# Computed values for crystals of space group Pm: densities of states near the Fermi level

Calculations with rev-vdW-DF2 in Quantum ESPRESSO 7.5 give the densities of states near the Fermi level of the 8 crystals of space group Pm listed in the table below. One column stands apart: the mean atomic mass is fixed by the formula and is not a result of the calculations.

| crystal | mean atomic mass (u) | DOS within 0.2 eV of the Fermi level (states/eV per atom) |
|---|---|---|
| CuSnO2 | 53.6 | 0.300 |
| HfTiTe2Se2 | 106.6 | 0.331 |
| TaMoSe4 | 98.8 | 0.550 |
| CdSnTeSe | 109.4 | 0.197 |
| PtWTe2Se2 | 132.0 | 0.418 |
| TaMoTe4 | 131.2 | 0.586 |
| ZrMoTe2Se2 | 100.1 | 0.550 |
| PtReTe2Se2 | 132.4 | 0.542 |

The highest density of states near the Fermi level in the table belongs to TaMoTe4 (0.586 states/eV per atom), the lowest to CdSnTeSe (0.197 states/eV per atom). Between the mean atomic mass and the density of states near the Fermi level no clear relation can be seen in this table.

If we separate the 3 crystals that contain molybdenum from the rest, the mean density of states near the Fermi level is 0.562 states/eV per atom in the first group and 0.358 states/eV per atom in the second. In mean atomic mass, PtWTe2Se2 and TaMoTe4 are almost alike, at 132.0 u and 131.2 u. In density of states near the Fermi level they are not: PtWTe2Se2 has 0.418 states/eV per atom, TaMoTe4 has 0.586 states/eV per atom.